Calculations with PBE in VASP 6.6.1 gave the density and volume per atom shown here. The set covers 7 crystals of space group Cmmm. The column of mean atomic mass needs no calculation. The formula fixes it. PBE usually gives volumes slightly larger than measured ones. Densities therefore come out slightly too low.

```
crystal,mean atomic mass (u),density (g/cm³),volume per atom (Å³)
LiAl4O,21.81,2.04,17.73
LiGeN,31.19,3.94,13.16
RbDyH4,42.00,4.02,17.33
ZnS,48.72,4.17,19.41
Sc2As3Se3,68.95,4.24,27.00
Al3Ag4,73.20,6.64,18.31
HfW3Si,151.62,10.45,24.10
```

In most cases, where the density is higher, the volume per atom is larger. Not all pairs follow the trend. LiGeN has a higher density than LiAl4O (3.94 g/cm³ vs. 2.04 g/cm³). Its volume per atom is smaller, though: 13.16 Å³ vs. 17.73 Å³.

Density depends on mass and volume per atom only. It equals the mean atomic mass over the volume per atom. In u and Å³, a factor of 1.6605 gives g/cm³. The volume per atom is largest for Sc2As3Se3 and smallest for LiGeN. The two values are 27.00 Å³ and 13.16 Å³. The density hardly separates ZnS (4.17 g/cm³) from Sc2As3Se3 (4.24 g/cm³). The volume per atom does, at 19.41 Å³ and 27.00 Å³.